### Calculated density of states near the Fermi level and work function for films with (110) faces

Below are 9 films with (110) faces. For each, the table gives density of states near the Fermi level and work function as calculated with MS2 in GPAW. Relaxation of the structures was done earlier, with PBE.

| crystal | crystal structure | film | DOS within 0.2 eV of the Fermi level (states/eV per atom) | work function (eV) |
|---|---|---|---|---|
| RhIr(110) | Pmmm | 4.4 Å | 1.57 | 5.4 |
| Ta(110) | – | 9 Å, Ta at the surface | 1.32 | 4.9 |
| TaNb(110) | – | 9 Å, Nb at the surface | 1.22 | 4.7 |
| Fe(110) | bcc | 10.0 Å | 1.09 | 4.8 |
| GaCo(110) | CsCl type | 6.1 Å | 0.76 | 4.9 |
| ZnNi2Hg(110) | – | 8 Å, Hg at the surface | 0.63 | 4.6 |
| ZnNi(110) | – | 8 Å, Zn at the surface | 0.47 | 4.6 |
| TiN(110) | rock salt | 9.0 Å | 0.38 | 3.0 |
| AlPt(110) | P2_13 | 10.4 Å | 0.36 | 4.7 |

For work function, the top value is 5.4 eV, for RhIr(110). The bottom value is 3.0 eV, for TiN(110). A higher density of states near the Fermi level mostly goes with a larger work function in this table.

An example that breaks the trend is TaNb(110), whose density of states near the Fermi level of 1.22 states/eV per atom is higher than the 0.76 states/eV per atom of GaCo(110), but whose work function of 4.7 eV is smaller than the 4.9 eV of GaCo(110). A further case runs against the trend. ZnNi2Hg(110) has a higher density of states near the Fermi level than AlPt(110) (0.63 states/eV per atom and 0.36 states/eV per atom). Even so, the work function of ZnNi2Hg(110) is smaller than that of AlPt(110) (4.6 eV and 4.7 eV).